The band gaps of crystals that contain niobium from calculation

This table holds calculated band gaps for 10 crystals that contain niobium. The calculations used G0W0@LDA and were run in ABINIT 10.8.3. The geometries come from a prior relaxation carried out with PBE. The mean atomic mass is fixed by the formula of each crystal, so it is not an output of the calculations.

```
crystal         mean atomic mass (u)  band gap (eV)
LiNbO3 (R3m)                    29.6          4.559
NbAlO4 (P-4m2)                  30.6          3.632
NaNbO3 (R3m)                    32.8          4.064
ScNbO4 (P-4m2)                  33.6          3.103
KNbO3 (Amm2)                    36.0          3.767
KNbO3 (R3m)                     36.0          4.037
KNbO3 (P4mm)                    36.0          2.946
YNbO4 (P-4m2)                   41.0          2.933
RbNbO3 (P4mm)                   45.3          3.302
KNbSe3 (R3m)                    73.8          0.761
```

In this set, LiNbO3 has the largest band gap and KNbSe3 the smallest band gap, with values of 4.559 eV and 0.761 eV. Where the mean atomic mass is higher, the band gap is mostly smaller.

Against this trend, KNbO3 (Amm2) has a band gap of 3.767 eV, which is larger than the 3.103 eV of ScNbO4, although its mean atomic mass of 36.0 u is higher than the 33.6 u of ScNbO4. I found a further exception in KNbO3 (R3m) and NbAlO4. The mean atomic mass of KNbO3 (R3m) is higher (36.0 u versus 30.6 u for NbAlO4), but its band gap is larger than that of NbAlO4 (4.037 eV versus 3.632 eV). Along LiNbO3 4.559 eV, NaNbO3 4.064 eV, KNbO3 (R3m) 4.037 eV, where one element moves down its group, the band gap falls step by step.